Computed density of states near the Fermi level and Fermi velocity for crystals of space group P-6m2

We calculate the density of states near the Fermi level and Fermi velocity of 8 crystals of space group P-6m2 with PBE, using VASP 6.6.1, and collect the values in the table below. The crystal structures come from a prior relaxation with PBEsol. The formula alone fixes the mean atomic mass, so this column is not a calculated result.

| crystal | DOS within 0.2 eV of the Fermi level (states/eV per atom) | mean atomic mass (u) | mean Fermi velocity (×10⁵ m/s) |
|---|---|---|---|
| Be3Sn | 0.455 | 36.4 | 7.4 |
| TiNbN2 | 0.616 | 42.2 | 2.4 |
| Al3Rh | 0.485 | 46.0 | 5.3 |
| TiMoSi2 | 0.514 | 50.0 | 4.1 |
| Ni2SbAs | 0.515 | 78.5 | 5.9 |
| RhRu3 | 0.844 | 101.5 | 5.4 |
| Ni2AuSn | 0.524 | 108.3 | 4.6 |
| Ta2AsP | 0.157 | 116.9 | 3.2 |

The density of states near the Fermi level ranges from 0.157 states/eV per atom for Ta2AsP to 0.844 states/eV per atom for RhRu3. We find no clear link between the density of states near the Fermi level and the Fermi velocity in this set.